The table below lists the distance to the site's neighbours and substitution energy of 12 chlorine-doped crystals, as calculated with r2SCAN in the unnamed plane-wave code.

```
crystal     crystal structure                      defect  mean distance to neighbours (Å)  substitution energy (eV)
ZnCuO2                   P3m1  Cl-doped, cell of 36 atoms                             2.39                       0.6
Ga2CuAsSe2              I-4m2  Cl-doped, cell of 30 atoms                             2.69                       0.9
PbO2                     Pa-3  Cl-doped, cell of 24 atoms                             2.61                       1.1
InCuSe2                 I-42d  Cl-doped, cell of 32 atoms                             2.82                       0.7
MgSb2O6              P4_2/mnm  Cl-doped, cell of 36 atoms                             2.38                       4.5
GeO2                 P4_2/mnm  Cl-doped, cell of 24 atoms                             2.28                       5.8
Zr2CN                    R-3m  Cl-doped, cell of 28 atoms                             2.55                       3.0
ThGeTe                 I4/mmm  Cl-doped, cell of 30 atoms                             3.51                      -0.9
HfWN2                   P-6m2  Cl-doped, cell of 36 atoms                             2.37                       5.6
MgSiN2                 Pna2_1  Cl-doped, cell of 32 atoms                             2.28                       5.6
WMoN2                    P3m1  Cl-doped, cell of 32 atoms                             2.34                       4.6
Mg2GaCuSe4              I-42m  Cl-doped, cell of 40 atoms                             2.70                       0.4
```

Crystals with a higher substitution energy mostly have a smaller distance to the site's neighbours. This does not hold for Cl-doped Ga2CuAsSe2 and Cl-doped ZnCuO2. The substitution energy of Cl-doped Ga2CuAsSe2 is higher (0.9 eV against 0.6 eV), but its distance to the site's neighbours is larger (2.69 Å against 2.39 Å).